**Calculated density and maximum zone-centre phonon frequency without LO shift for crystals that contain aluminium**

This table holds calculated values of the density and maximum zone-centre phonon frequency without LO shift for 11 crystals that contain aluminium. The calculations were done in UPET 0.3.1 at the PET-OMAD-S level. The mean atomic mass is simply worked out from the formula, so it is not a result of the calculations.

```
crystal             mean atomic mass (u)  density (g/cm³)  max. phonon at Γ, no LO shift (cm⁻¹)
TiAl3C3 (P6_3/mmc)                 23.55            3.594                                 841.4
Sc5AlN6 (Cm)                       27.98            3.686                                 688.6
Al6GaSbN8 (Pm)                     29.09            4.254                                 799.9
Al2B2SbN3 (Amm2)                   29.92            3.511                                1345.3
Al6AsP5 (P3m1)                     32.64            2.600                                 465.2
NbAlC2 (P6_3mc)                    35.98            4.582                                 779.8
Al2In2BN5 (I-4m2)                  36.44            5.385                                 894.3
CsYAl8 (C2/m)                      43.77            3.328                                 367.3
SrAl2InSb (P3m1)                   75.63            4.583                                 276.3
AlGaAu2S4 (I-4)                    77.36            6.219                                 415.1
LiAl2Hg2 (P4/nmm)                  92.42            7.344                                 338.4
```

There is a general tendency for the maximum zone-centre phonon frequency without LO shift to be lower in crystals whose mean atomic mass is higher. An exception appears with Al2In2BN5 and Sc5AlN6. The maximum zone-centre phonon frequency without LO shift of Al2In2BN5 is higher (894.3 cm⁻¹, against 688.6 cm⁻¹ for Sc5AlN6), even though Al2In2BN5 has the higher mean atomic mass (36.44 u, against 27.98 u).

Al2B2SbN3 and TiAl3C3 form a further exception. The mean atomic mass of Al2B2SbN3 is higher (29.92 u against 23.55 u for TiAl3C3), while the maximum zone-centre phonon frequency without LO shift of Al2B2SbN3 is higher, with 1345.3 cm⁻¹ against 841.4 cm⁻¹. Al2B2SbN3 has the highest maximum zone-centre phonon frequency without LO shift of the table, 1345.3 cm⁻¹. At the other end is SrAl2InSb, with 276.3 cm⁻¹. It is worth remembering that not all crystals considered here are known to be makeable. Calculations of this kind cannot settle that, and some exist only on paper.